The shear modulus and bulk modulus of crystals that contain arsenic from calculation

Each of the 14 crystals that contain arsenic in the table has been treated with MACE-MPA-0 in MACE, and the shear modulus and bulk modulus given there are the results of these calculations.

```
crystal        structure  shear modulus (GPa)  bulk modulus (GPa)
MgHgGe2As4           I-4                17.42                  52
AlSbAsN             P3m1                18.01                  70
Al4As3PO16           I-4                19.30                  23
Na4ZnCdFe2As4      I-42m                19.84                  32
ZnSnAs2            I-42d                24.85                  60
Al3BSb2As2          Amm2                26.21                  62
Ga3SbAsP            P3m1                30.26                  59
AlInAs2             Amm2                32.21                  72
Al3SbAsP            Pmm2                34.42                  74
Al8As7P               Cm                36.20                  86
BeGeAsP              R3m                39.68                  85
Al3Ga3AsP5          P3m1                42.17                  86
Nb2As3P             C2/m                74.28                 150
Fe2SbAsS2             Pc                89.45                 129
```

- No crystal in the table exceeds Fe2SbAsS2 in shear modulus (89.45 GPa), and none falls below MgHgGe2As4 (17.42 GPa).
- Where the bulk modulus is higher, the shear modulus is usually higher too.
- A comparison of AlSbAsN with Ga3SbAsP runs the other way. With 70 GPa against 59 GPa, the bulk modulus of AlSbAsN is higher, while its shear modulus, 18.01 GPa against 30.26 GPa, is lower.